Phonon-limited resistivity at 300 K, electron–phonon coupling constant and volume per atom of crystals of three elements

The 6 crystals of three elements in the following table were each treated with r2SCAN in the unnamed code, and the table shows the calculated phonon-limited resistivity at 300 K, electron–phonon coupling constant and volume per atom.

| crystal | resistivity from phonons at 300 K (μΩ cm) | electron–phonon coupling λ | volume per atom (Å³) |
|---|---|---|---|
| YZrN2 (R-3m) | 13.9 | 0.5 | 13.148 |
| Hf2AlSi2 (Immm) | 22.5 | 0.4 | 16.587 |
| Hf4C3O (Cmmm) | 15.3 | 0.4 | 12.310 |
| NbAl2W5 (P-4m2) | 25.3 | 0.3 | 15.632 |
| In3NiPd (P3m1) | 8.1 | 0.2 | 18.804 |
| NbAl5Co4 (P4/mmm) | 10.7 | 0.1 | 12.306 |

For this set of crystals, the volume per atom neither rises nor falls consistently with the electron–phonon coupling constant.